Crystals of two elements: computed mean nearest-neighbour distance and density

We calculate the mean nearest-neighbour distance and density of 15 crystals of two elements with r2SCAN, using GPAW, and collect the results in the table below. We compute the mean atomic mass from the formula rather than from the simulations.

| crystal | structure | mean nearest-neighbour distance (Å) | mean atomic mass (u) | density (g/cm³) |
|---|---|---|---|---|
| TiC | zinc blende | 2.044 | 29.94 | 3.78 |
| TiS2 | Fd-3m | 2.428 | 37.33 | 3.15 |
| Si3Ge | C2/m | 2.366 | 39.22 | 3.13 |
| AlNi | Cmcm | 2.373 | 42.84 | 5.80 |
| InF3 | ReO3 type | 2.069 | 42.95 | 4.03 |
| GeS2 | rutile | 2.332 | 45.58 | 3.78 |
| LiRh | WC type | 2.658 | 54.92 | 6.87 |
| MgSe2 | R-3m | 2.494 | 60.75 | 4.07 |
| CuBr | rock salt | 2.683 | 71.72 | 6.17 |
| AlSb | rock salt | 2.865 | 74.37 | 5.25 |
| YZn | R-3m | 3.005 | 77.14 | 5.10 |
| Ge3Sn | P-3m1 | 2.503 | 84.15 | 5.42 |
| PbSe | zinc blende | 2.961 | 143.09 | 5.94 |
| InBi | rock salt | 3.130 | 161.90 | 8.77 |
| AuPt3 | Cu3Au type | 2.827 | 195.55 | 20.33 |

In most cases a larger mean nearest-neighbour distance comes with a higher mean atomic mass. TiS2 departs from this tendency. Its mean nearest-neighbour distance is larger than that of InF3 (2.428 Å against 2.069 Å), but its mean atomic mass is lower (37.33 u against 42.95 u). YZn and AuPt3 also depart from the tendency. YZn has the larger mean nearest-neighbour distance of the two, at 3.005 Å against 2.827 Å, yet its mean atomic mass of 77.14 u is lower than the 195.55 u of AuPt3. AlSb and AuPt3 have nearly the same mean nearest-neighbour distance (2.865 Å and 2.827 Å), but clearly different values of the mean atomic mass (74.37 u and 195.55 u).